# Mean nearest-neighbour distance, density and band gap of crystals that contain strontium

For 14 crystals that contain strontium, the table gives the mean nearest-neighbour distance, density and band gap as calculated with PBEsol in VASP 6.6.1. We take the mean atomic mass from the formula, not from the calculations.

```
crystal     structure  mean nearest-neighbour distance (Å)  density (g/cm³)  mean atomic mass (u)  band gap (eV)
SrZn3Cu2       P6/mmm                                2.643            6.732                    68           0.00
SrSn4            Cmcm                                3.173            6.710                   112           0.00
SrCaBi           Imm2                                3.308            5.311                   112           0.00
Sr3NbInO7        I4mm                                2.125            5.590                    49           0.00
SrNbO3           R-3c                                2.142            5.877                    46           0.00
Sr2FeMoS6       Fm-3m                                2.503            4.270                    52           0.00
BaSrLi2F6      P4/mmm                                2.090            4.959                    35           6.61
BaSrScTaO6     P4/nmm                                2.166            6.715                    55           3.06
SrCaZnN2         Cmcm                                2.069            4.258                    44           0.84
Sr4Cl7F         P-43m                                2.910            3.255                    51           4.90
SrZnF4         P4/mmm                                2.278            4.853                    38           3.94
SrLiAlF6         P312                                1.908            3.422                    26           7.39
SrCaTiNbO6       Pmmm                                2.125            4.955                    36           0.00
Sr3ZrSn2O9     P4/mmm                                2.203            5.958                    49           1.92
```

Crystals with a higher mean atomic mass mostly have a larger mean nearest-neighbour distance as well. The tendency does not hold for Sr3NbInO7 and SrZnF4. With 49 u against 38 u, Sr3NbInO7 has the higher mean atomic mass, yet its mean nearest-neighbour distance (2.125 Å) is smaller than that of SrZnF4 (2.278 Å). We see the same break for BaSrScTaO6 compared with Sr4Cl7F. The mean atomic mass of BaSrScTaO6 is higher, at 55 u against 51 u for Sr4Cl7F, while its mean nearest-neighbour distance is smaller, at 2.166 Å against 2.910 Å. For mean nearest-neighbour distance, the values run between 1.908 Å for SrLiAlF6 and 3.308 Å for SrCaBi.

Measured band gaps are usually larger than those from PBEsol.